## Chlorine-doped crystals: density of states near the Fermi level, substitution energy and change in volume per atom

The numbers in this table are calculated, not measured: density of states near the Fermi level, substitution energy and change in volume per atom for 10 chlorine-doped crystals, from PBE+D3(BJ) runs in VASP.

| crystal | crystal structure | defect | DOS within 0.4 eV of the Fermi level (states/eV per atom) | substitution energy (eV) | change in volume (%) |
|---|---|---|---|---|---|
| Pt2TeSeS2 | P3m1 | Cl-doped, cell of 24 atoms | 0.339 | 0.47 | 1.245 |
| Pt2TeS3 | P3m1 | Cl-doped, cell of 24 atoms | 0.282 | 0.17 | 2.244 |
| Hf2Te2SeS | P3m1 | Cl-doped, cell of 24 atoms | 0.454 | −0.08 | 0.333 |
| TaNbSe2S2 | P3m1 | Cl-doped, cell of 24 atoms | 0.569 | −0.42 | 0.573 |
| TaMoSe2S2 | P-6m2 | Cl-doped, cell of 24 atoms | 0.295 | −0.47 | 0.472 |
| Ti3Te4Se2 | P3m1 | Cl-doped, cell of 36 atoms | 0.502 | −0.47 | 0.195 |
| Hf2Te3Se | P3m1 | Cl-doped, cell of 24 atoms | 0.465 | −0.50 | −0.381 |
| TiMoSe2S2 | P-6m2 | Cl-doped, cell of 24 atoms | 0.437 | −0.68 | 1.122 |
| TiSeS | P3m1 | Cl-doped, cell of 36 atoms | 0.313 | −0.84 | 0.395 |
| VSe2 | CdI2 type | Cl-doped, cell of 27 atoms | 0.608 | −0.96 | −0.401 |

The density of states near the Fermi level of Cl-doped VSe2 is highest in the table at 0.608 states/eV per atom, while that of Cl-doped Pt2TeS3 is lowest at 0.282 states/eV per atom. In most cases the crystal with the larger change in volume per atom has the lower density of states near the Fermi level. Cl-doped TaNbSe2S2 and Cl-doped Hf2Te2SeS don't fit this. The change in volume per atom of Cl-doped TaNbSe2S2 is larger (0.573 % vs. 0.333 %), but its density of states near the Fermi level of 0.569 states/eV per atom is higher than the 0.454 states/eV per atom of Cl-doped Hf2Te2SeS. If we group the 7 crystals that contain sulfur on their own, their density of states near the Fermi level averages 0.384 states/eV per atom. The others average 0.525 states/eV per atom.

Defect energies are for neutral defects, with atoms exchanged with the pure elements.